Elastic constant C33, formation energy and elastic constant C13 of crystals that contain magnesium

The elastic constant C33, formation energy and elastic constant C13 shown here for 9 crystals that contain magnesium were obtained by calculation, with PET-OMat-S as the method and UPET as the program.

<table>
<tr><th>crystal</th><th>C33 (GPa)</th><th>formation energy (eV/atom)</th><th>C13 (GPa)</th></tr>
<tr><td>MgCd4S5 (I-4m2)</td><td>66.5</td><td>-0.8010</td><td>46.81</td></tr>
<tr><td>Mg2Pt (P6_222)</td><td>136.9</td><td>-0.6757</td><td>42.65</td></tr>
<tr><td>Mg2Zn5CdS8 (R3m)</td><td>116.2</td><td>-0.9305</td><td>37.41</td></tr>
<tr><td>Y2MgS4 (P-6m2)</td><td>116.6</td><td>-1.6792</td><td>36.86</td></tr>
<tr><td>LaMgTl (P-62m)</td><td>82.2</td><td>-0.3813</td><td>29.68</td></tr>
<tr><td>MgCdHgSe3 (P3m1)</td><td>70.5</td><td>-0.6828</td><td>29.27</td></tr>
<tr><td>LiMgAs (P4/nmm)</td><td>95.5</td><td>-0.6757</td><td>26.13</td></tr>
<tr><td>SrYMg4 (P6_3mc)</td><td>55.4</td><td>-0.0554</td><td>20.49</td></tr>
<tr><td>CaLi4MgSi2 (R3m)</td><td>32.4</td><td>-0.2351</td><td>19.10</td></tr>
</table>

Of all the crystals listed, SrYMg4 has the highest formation energy (-0.0554 eV/atom) and Y2MgS4 the lowest (-1.6792 eV/atom). As a rule, though not a strict one, the crystals with a higher elastic constant C13 are those with a lower formation energy. MgCd4S5 does not fit this tendency: its elastic constant C13 is higher than that of Y2MgS4 (46.81 GPa against 36.86 GPa), yet its formation energy is higher (-0.8010 eV/atom against -1.6792 eV/atom). With elastic constants C13 of 37.41 GPa and 36.86 GPa, Mg2Zn5CdS8 and Y2MgS4 are nearly level, whereas their formation energies of -0.9305 eV/atom and -1.6792 eV/atom are not. Among the crystals, 3 contain sulfur. Their mean formation energy is -1.1369 eV/atom, whereas that of the others is -0.4510 eV/atom.